The table below lists the work function and density of states near the Fermi level of 6 films with (110) faces, calculated with PBE+D4 in VASP. Structures used here had been relaxed beforehand with PBEsol.

```
crystal        crystal structure    film  work function (eV)  DOS within 0.2 eV of the Fermi level (states/eV per atom)
LaO(110)               rock salt   9.0 Å                2.56                                                      0.690
SrCu2N2(110)                P2/m  12.5 Å                2.89                                                      0.726
LaInCu2(110)             Heusler   9.6 Å                3.00                                                      0.707
Li2AlAg(110)               F-43m   4.4 Å                3.33                                                      0.326
BaInCuH6(110)              F-43m  10.8 Å                3.82                                                      0.168
InAgAu(110)         half-Heusler  11.3 Å                4.26                                                      0.395
```

- Work function ranges from 2.56 eV for LaO(110) up to 4.26 eV for InAgAu(110).
- Work function and density of states near the Fermi level tend to move in opposite directions here, with some exceptions.
- Against the tendency, SrCu2N2(110) shows a larger work function than LaO(110) (2.89 eV vs. 2.56 eV), while its density of states near the Fermi level is higher (0.726 states/eV per atom vs. 0.690 states/eV per atom).
- Mean work function: 3.69 eV for the 3 crystals that contain indium, 2.93 eV for all others.